## Crystals that contain oxygen: computed elastic constant C33, bulk modulus and maximum zone-centre phonon frequency without LO shift

Listed here are the elastic constant C33, bulk modulus and maximum zone-centre phonon frequency without LO shift of 10 crystals that contain oxygen. All values were obtained from SevenNet-l3i5 calculations run in SevenNet.

```
crystal,C33 (GPa),bulk modulus (GPa),"max. phonon at Γ, no LO shift (cm⁻¹)"
MgPtO2 (R-3m),592.5,136.4,739
SrMnWO6 (P312),102.6,91.2,738
BaHf2SnO6 (P4/mmm),302.7,160.6,708
AlInO3 (R3c),238.8,167.3,669
ScGa3O6 (R3),272.4,182.6,635
ZnBi2O6 (P4_2/mnm),238.7,112.5,604
La2SnPbO6 (R-3),120.7,89.0,565
Ce2LuYO6 (P3m1),134.1,118.6,461
MnZnSO (P3m1),90.2,76.3,400
VPbSeO2 (P4/mmm),44.0,73.2,338
```

On the whole, maximum zone-centre phonon frequency without LO shift increases along with elastic constant C33: where the elastic constant C33 is higher, the maximum zone-centre phonon frequency without LO shift is usually higher too. Exceptions exist, such as ScGa3O6 compared with SrMnWO6. The elastic constant C33 of ScGa3O6 (272.4 GPa) is higher than that of SrMnWO6 (102.6 GPa), but its maximum zone-centre phonon frequency without LO shift (635 cm⁻¹) is lower than 738 cm⁻¹. Of all entries, MgPtO2 has the highest maximum zone-centre phonon frequency without LO shift, at 739 cm⁻¹, while VPbSeO2 has the lowest maximum zone-centre phonon frequency without LO shift, at 338 cm⁻¹. It cannot be concluded from such calculations that every one of these crystals can be synthesised. Some are known only as hypothetical structures.